The table gives maximum gap near the Fermi level, maximum shift of a host atom and outward shift of the neighbours for 14 point defects in crystals that contain tin, calculated with PBE in VASP 6.6.1.

\begin{tabular}{lrrrrr}
\hline
crystal & crystal structure & defect & max. gap near the Fermi level (eV) & max. shift of a host atom (Å) & mean outward shift of neighbours (Å) \\
\hline
GeSn3O8 & P2/m & O vacancy (site 1 of 4), cell of 23 atoms & 0.28 & 0.11 & 0.0 \\
MgSnN2 & P3m1 & N vacancy (next to 1 Mg and 3 Sn), −2\% biaxial strain in the (0001) plane, cell of 35 atoms & 0.21 & 0.13 & 0.0 \\
GeSnO4 & I-4m2 & Sn-on-Ge antisite, cell of 30 atoms & 1.20 & 0.16 & 0.1 \\
Si3Sn & R3 & Si-on-Sn antisite (site 3 of 3), cell of 24 atoms & 0.29 & 0.18 & -0.2 \\
HfSnO4 & Cmmm & Hf vacancy, cell of 23 atoms & 2.30 & 0.19 & 0.2 \\
HfSn3O8 & P2/m & O vacancy (site 2 of 4), cell of 23 atoms & 0.86 & 0.19 & 0.0 \\
Ge3Sn3N8 & R3 & Ge-on-Sn antisite, cell of 28 atoms & 0.35 & 0.19 & -0.2 \\
Zn2GeSnO6 & R3 & Sn-on-Zn antisite (site 2 of 2), cell of 40 atoms & 0.86 & 0.20 & 0.2 \\
Si7SnC8 & Pm & C-on-Si antisite (site 5 of 7), cell of 32 atoms & 1.31 & 0.21 & -0.2 \\
Si4SnC5 & R3m & C vacancy (site 4 of 5), cell of 39 atoms & 0.37 & 0.22 & 0.1 \\
SnSiO4 & Cmmm & Si-on-Sn antisite, cell of 24 atoms & 1.72 & 0.24 & -0.2 \\
SiGeSn2O8 & I-4 & O vacancy (next to 1 Ge), cell of 23 atoms & 0.99 & 0.31 & -0.3 \\
Si2GeSnO8 & C2 & O vacancy (site 2 of 4), cell of 23 atoms & 3.35 & 0.48 & -0.1 \\
Si3GeSn2N8 & Pm & N vacancy (site 7 of 8), cell of 27 atoms & 1.27 & 0.82 & 0.7 \\
\hline
\end{tabular}

On the whole, the maximum gap near the Fermi level is larger where the maximum shift of a host atom is larger. One exception: the O vacancy in SiGeSn2O8 has a larger maximum shift of a host atom than the Hf vacancy in HfSnO4, 0.31 Å against 0.19 Å, but a smaller maximum gap near the Fermi level, 0.99 eV against 2.30 eV. The maximum gap near the Fermi level ranges from 0.21 eV for the N vacancy in MgSnN2 to 3.35 eV for the O vacancy in Si2GeSnO8. Mean maximum gap near the Fermi level: 1.45 eV for the 8 crystals that contain oxygen, 0.63 eV for the rest.